Results for crystals that contain tungsten: formation energy and mean nearest-neighbour distance

We calculated the formation energy and mean nearest-neighbour distance of 13 crystals that contain tungsten with vdW-DF-cx in SIESTA. The table reports the results.

| crystal | structure | formation energy (eV/atom) | mean nearest-neighbour distance (Å) |
|---|---|---|---|
| WSnTe4 | P-6m2 | 0.0378 | 2.95 |
| Ag3W | Fm-3m | 0.8390 | 2.78 |
| TaRuWMo | F-43m | −0.0929 | 2.73 |
| WPbSe4 | P2/m | −0.2421 | 2.60 |
| HfWSi4 | Amm2 | −0.2564 | 2.60 |
| W3MoSe8 | Pm | −0.5023 | 2.57 |
| PdWSe4 | P2/m | −0.1867 | 2.54 |
| W4Te3S5 | P3m1 | −0.5739 | 2.54 |
| W3MoS8 | P-6m2 | −1.0519 | 2.42 |
| WMoO5 | I4mm | −1.9828 | 1.87 |
| WSnO5 | I4mm | −1.7205 | 1.86 |
| TiWO5 | I4mm | −2.4789 | 1.85 |
| WMoO6 | Imma | −2.1493 | 1.83 |

The formation energy and the mean nearest-neighbour distance mostly rise together in this table. One exception is PdWSe4. Its formation energy of −0.1867 eV/atom exceeds the −0.2564 eV/atom of HfWSi4, but its mean nearest-neighbour distance (2.54 Å) is smaller than that of HfWSi4 (2.60 Å). The mean nearest-neighbour distance is largest for WSnTe4 (2.95 Å). It is smallest for WMoO6 (1.83 Å).